## Calculated lattice parameter a and formation energy, crystals of space group P-3m1 that contain nitrogen

Below: lattice parameter a and formation energy for 8 crystals of space group P-3m1 that contain nitrogen, as calculated with r2SCAN in the unnamed code.

```
crystal,a (Å),formation energy (eV/atom)
HfTiTaN3,3.1053,-1.603
Ti4In2NO,3.0526,-1.327
YAl2N3,3.0843,-1.352
TiMo3C2N2,2.8897,-0.661
YIn2N3,3.3775,-0.612
YGa2N3,3.1841,-0.634
Ti3Mo3C2N4,2.9374,-0.704
TiMo2N3,2.8541,-0.908
```

No clear relation between the lattice parameter a and the formation energy was seen in this table. Of the crystals in the table, YIn2N3 had the largest lattice parameter a (3.3775 Å) and TiMo2N3 the smallest lattice parameter a (2.8541 Å). The series YAl2N3 3.0843 Å, YGa2N3 3.1841 Å, YIn2N3 3.3775 Å showed the lattice parameter a rising at each step down the group.